### Crystals of four elements: band gaps

Set: 10 crystals of four elements. Quantities: band gaps. Source: PBE0@PBE calculations in GPAW. The crystal structures were relaxed beforehand with PBE. Mean atomic mass is a property of the formula, not an output of the calculations.

```
crystal    structure  band gap (eV)  mean atomic mass (u)
LaY7H8O8        P4mm            3.9                    37
K2TaNbO6         R3m            4.8                    45
Na2TaNbO6        R-3            4.8                    42
CsTlPb2F6         R3            5.3                    87
CsLiTa2O6        R3m            5.4                    60
NaLaZr2O6      Fm-3m            5.4                    44
Sr2ZrHfO6       Pmna            6.3                    54
NaLaZr2O6      I-42m            6.4                    44
Lu2TaNbO8         P2            6.6                    63
SrBPF10        P-62m           10.5                    25
```

Plotted against the band gap, the mean atomic mass shows no clear pattern. The band gap is largest for SrBPF10 and smallest for LaY7H8O8. The two values are 10.5 eV and 3.9 eV.